Table of bulk modulus, elastic constant C11 and Poisson's ratio for crystals of space group Pm-3m

I ran PBE calculations in VASP for 6 crystals of space group Pm-3m, and the table collects their bulk modulus, elastic constant C11 and Poisson's ratio.

| crystal | bulk modulus (GPa) | C11 (GPa) | Poisson's ratio |
|---|---|---|---|
| K8SeS3 | 17.70 | 32.81 | 0.276 |
| La3AlGe | 38.58 | 96.73 | 0.279 |
| ScAl3N4 | 228.78 | 393.82 | 0.184 |
| Hf3TiN4 | 269.85 | 578.72 | 0.245 |
| ZnNi3C | 194.23 | 349.39 | 0.360 |
| Sc3PbC | 96.92 | 209.11 | 0.188 |

Elastic constant C11 ranges from 32.81 GPa for K8SeS3 up to 578.72 GPa for Hf3TiN4. The ranking by bulk modulus and the ranking by elastic constant C11 are identical here.